Below are the distance to the site's neighbours, density of states near the Fermi level and change in volume per atom of 7 point defects in crystals that contain oxygen. Each value was computed with PBEsol in the unnamed plane-wave code.

```
crystal  crystal structure                      defect  mean distance to neighbours (Å)  DOS within 0.4 eV of the Fermi level (states/eV per atom)  change in volume (%)
NbV3O8                C2/m   W-doped, cell of 48 atoms                           1.9272                                                      0.519                 −0.09
VO2                   Pnma                    12.5% Ru                           1.9883                                                      0.503                  0.68
CoO                   R-3m  Ga-doped, cell of 28 atoms                           1.9897                                                      0.809                  1.72
IrO2                rutile                      25% Se                           2.0255                                                      0.456                  2.32
MnCrO4                Cmmm  Cl-doped, cell of 24 atoms                           2.2039                                                      0.353                  4.78
CaCu2O3               Pmmn  In-doped, cell of 48 atoms                           2.2199                                                      0.317                 −0.93
MgCu2O3               Pmmn  As-doped, cell of 48 atoms                           2.3551                                                      0.365                  3.23
```

There is a general tendency for the distance to the site's neighbours to be smaller where the density of states near the Fermi level is higher. Ga-doped CoO and W-doped NbV3O8 run against this tendency. Although the density of states near the Fermi level of Ga-doped CoO is higher, 0.809 states/eV per atom as against 0.519 states/eV per atom, its distance to the site's neighbours (1.9897 Å) is larger than that of W-doped NbV3O8 (1.9272 Å).